Calculated effective electron mass and longitudinal speed of sound of crystals that contain aluminium

Ran 8 crystals that contain aluminium in VASP with r2SCAN. The table lists the resulting effective electron mass and longitudinal speed of sound.

```
crystal            structure  electron mass (mₑ)  longitudinal speed of sound (km/s)
AlGa2Sb3                P3m1               0.045                                4.40
GaAlSb2                  R3m               0.055                                4.51
AlIn2As3               I-4m2               0.056                                4.64
AlIn2N3                I-4m2               0.120                                6.54
Al2CuAsSe2             I-4m2               0.211                                5.21
Al4SbAs2P               Pmm2               0.293                                6.03
Mg2Al3GaO8              R-3m               0.367                                9.15
YAlO3       cubic perovskite               0.468                                8.88
```

Crystals with a larger effective electron mass mostly have a higher longitudinal speed of sound too. Not without exceptions. Al2CuAsSe2 is an exception with respect to AlIn2N3. Its effective electron mass is larger (0.211 mₑ against 0.120 mₑ), but its longitudinal speed of sound is lower (5.21 km/s against 6.54 km/s). YAlO3 has the largest effective electron mass in the table, 0.468 mₑ. AlGa2Sb3 has the smallest, 0.045 mₑ.